Films that contain chromium: work function and net spin moment per atom

We calculated the work function and net spin moment per atom of 7 films that contain chromium. The method was LDA, and the program was VASP. The atomic positions and cell shapes were taken from a prior PBE relaxation.

| crystal | crystal structure | film | work function (eV) | net moment per atom (μB) |
|---|---|---|---|---|
| Cr3Fe2B5(001) | – | 7 Å, Fe at the surface | 5.15 | 0.3 |
| MnCrTe2(11-20) | R3m | 8.9 Å | 5.02 | 1.9 |
| CrSi(11-20) | P6_3/mmc | 8.3 Å | 5.02 | 1.0 |
| CrFeTe2(010) | Imm2 | 17.1 Å | 4.82 | 1.5 |
| Cr2W3N5(11-20) | – | 7 Å, Cr at the surface | 4.38 | 0.5 |
| CrSb2(101) | I4/mcm | 4.3 Å | 4.25 | 1.2 |
| TiCrN2(110) | P4/mmm | 8.4 Å | 3.78 | 0.6 |

The work function of Cr3Fe2B5(001) is the largest in this set, at 5.15 eV. At the other end, TiCrN2(110) has a work function of 3.78 eV. Net spin moment per atom and work function show no clear relation in this table.